Data for crystals of space group R-3m: calculated isotopically pure lattice thermal conductivity at 300 K and Young's modulus

Listed here are 9 crystals of space group R-3m with their isotopically pure lattice thermal conductivity at 300 K and Young's modulus. These are calculated values, obtained with PET-OMat-S in UPET, not measurements.

| crystal | lattice thermal conductivity at 300 K, single isotopes (W/(m K)) | Young's modulus (GPa) |
|---|---|---|
| RbBiSe2 | 1 | 45.93 |
| Ca2PBr | 2 | 51.46 |
| Li4NCl | 2 | 71.63 |
| MgGeN2 | 17 | 336.63 |
| ScAl2GaN4 | 8 | 360.70 |
| CuScO2 | 24 | 124.26 |
| InCuO2 | 20 | 110.84 |
| Y2ScInN4 | 7 | 241.96 |
| LiScS2 | 4 | 85.49 |

Of the crystals listed, CuScO2 has the highest isotopically pure lattice thermal conductivity at 300 K, at 24 W/(m K), and RbBiSe2 has the lowest isotopically pure lattice thermal conductivity at 300 K, at 1 W/(m K). The isotopically pure lattice thermal conductivity at 300 K and the Young's modulus tend to go together here. Where the isotopically pure lattice thermal conductivity at 300 K is higher, the Young's modulus is mostly higher as well. Compare CuScO2 with ScAl2GaN4: the isotopically pure lattice thermal conductivity at 300 K of CuScO2 is higher (24 W/(m K) against 8 W/(m K)), while its Young's modulus is lower (124.26 GPa against 360.70 GPa). This runs against the tendency.